### Calculated maximum atomic spin moment and electron affinity of single layers

Calculations with PBEsol in GPAW give the maximum atomic spin moment and electron affinity for the 9 single layers in the table below. The crystal structures used here had been relaxed beforehand with PBE.

| crystal | max. spin moment of an atom (μB) | electron affinity (eV) |
|---|---|---|
| MnCu2Br6 | 3.334 | 5.65 |
| ScFeCl6 | 3.816 | 6.65 |
| MnPS3 | 4.235 | 5.09 |
| CdCoBr4 | 2.401 | 5.84 |
| Cu2ReBr6 | 1.975 | 4.88 |
| VBiBr6 | 1.875 | 5.43 |
| FeAu2SiS4 | 3.118 | 4.41 |
| MnBiSbS4 | 4.168 | 4.88 |
| MnFeP2Se6 | 4.003 | 4.52 |

The electron affinity is largest for ScFeCl6, at 6.65 eV, and smallest for FeAu2SiS4, at 4.41 eV. The electron affinity and the maximum atomic spin moment do not appear to be related in any clear way here. The mean electron affinity is 4.79 eV for the 3 crystals that contain sulfur and 5.50 eV for all the others.